**Point defects in crystals that contain palladium and their change in volume per atom, maximum atomic spin moment and density of states near the Fermi level**

Each row of the table is one of 12 point defects in crystals that contain palladium. The columns give the change in volume per atom, maximum atomic spin moment and density of states near the Fermi level. These are results of PBE calculations in the unnamed plane-wave code.

```
crystal	crystal structure	defect	change in volume (%)	max. spin moment of an atom (μB)	DOS within 0.4 eV of the Fermi level (states/eV per atom)
GdPd2P2	I4/mmm	Pt-doped, cell of 25 atoms	0.20	6.89	0.561
Fe2Ni2PdPt3	Cmmm	16.7% Au	0.98	3.21	0.954
Co5Pd2	R-3m	20% Ni	0.06	1.88	1.160
Ni4Pd3	R-3m	16.7% Li	-1.54	0.79	1.404
Fe2CoPd	P4/mmm	12.5% Cu	0.22	2.88	0.806
CoNiPdPt	Pmmm	25% Al	1.03	1.97	1.293
FePd	R-3m	6.25% Ag	0.54	2.97	0.953
Zn2NiPd	Pmmm	Fe-doped, cell of 32 atoms	-0.63	2.36	0.396
Mn3PdTe4	C2/m	Cd-doped, cell of 32 atoms	1.98	3.96	0.506
Ni3Pd	P4/mmm	25% Ag	1.02	0.73	1.508
FeCoPd2	Pmmm	Cu-doped, cell of 32 atoms	-0.03	3.13	0.994
NiPd	R-3m	25% Cd	3.89	0.83	1.316
```

Crystals with a larger maximum atomic spin moment mostly have a lower density of states near the Fermi level. The tendency does not hold for Fe2Ni2PdPt3 with 16.7% Au and Fe-doped Zn2NiPd. The maximum atomic spin moment of Fe2Ni2PdPt3 with 16.7% Au is 3.21 μB, that of Fe-doped Zn2NiPd is 2.36 μB. The density of states near the Fermi level of Fe2Ni2PdPt3 with 16.7% Au is 0.954 states/eV per atom, that of Fe-doped Zn2NiPd is 0.396 states/eV per atom, so it is higher for Fe2Ni2PdPt3 with 16.7% Au. The density of states near the Fermi level ranges from 0.396 states/eV per atom for Fe-doped Zn2NiPd to 1.508 states/eV per atom for Ni3Pd with 25% Ag.